Calculated band gaps are tabulated for 9 crystals of two elements. Calculations were done with PBE+D3 in SIESTA 5.4.2. The crystal structures had been relaxed with a different method, PBEsol, before these calculations. The mean atomic mass is given by the chemical formula alone and was not calculated.

| crystal | structure | mean atomic mass (u) | band gap (eV) |
|---|---|---|---|
| CdTe | zinc blende | 120 | 0.84 |
| Rb2Se3 | Cmc2_1 | 82 | 0.67 |
| Rb2S | Pnma | 68 | 2.19 |
| Ge3N4 | P31c | 39 | 2.31 |
| Ga2O3 | C2/m | 37 | 2.20 |
| GeO2 | P4_12_12 | 35 | 3.38 |
| SiC | wurtzite | 20 | 2.29 |
| SiC | P6_3mc | 20 | 2.23 |
| Si3N4 | P31c | 20 | 4.61 |

Where the mean atomic mass is higher, the band gap is usually smaller. Compare Ge3N4 (mean atomic mass 39 u, band gap 2.31 eV) with SiC (P6_3mc) (mean atomic mass 20 u, band gap 2.23 eV). Ge3N4 has the higher mean atomic mass, yet the larger band gap. The tendency is also broken by GeO2 and SiC (wurtzite). The mean atomic mass of GeO2 is higher than that of SiC (wurtzite) (35 u compared with 20 u), yet GeO2 shows a larger band gap (3.38 eV compared with 2.29 eV). Of all entries, Si3N4 has the largest band gap (4.61 eV) and Rb2Se3 the smallest (0.67 eV). A mean band gap of 3.04 eV is found for the 3 crystals that contain silicon, against 1.93 eV for the rest.